**Calculated formation energy and band gap of crystals of three elements**

The table below gives the formation energy and band gap for 10 crystals of three elements. All values were obtained from vdW-DF-cx calculations carried out in Quantum ESPRESSO 7.5.

```
crystal  structure  formation energy (eV/atom)  band gap (eV)
Hf3TiN4      Pm-3m                       -1.98            0.0
In2SeS         R3m                       -0.53            0.6
HgZnTe2       P3m1                       -0.18            0.0
ZrCdN2        R-3m                       -0.87            1.7
ZrHgN2        R-3m                       -0.48            0.3
TiMo3N4      Pm-3m                       -0.71            0.0
Zr3TiN4      Pm-3m                       -1.95            0.0
HgPbTe2       P3m1                       -0.04            0.4
Al2SeS         R3m                       -0.83            1.3
HgCdTe2       P3m1                       -0.18            0.0
```

Within this set, the formation energy and the band gap show no clear relation to each other. Of all entries, the formation energy is highest for HgPbTe2, at -0.04 eV/atom, and lowest for Hf3TiN4, at -1.98 eV/atom. A mean formation energy of -1.55 eV/atom is found for the 3 crystals that contain titanium, and one of -0.44 eV/atom for all others.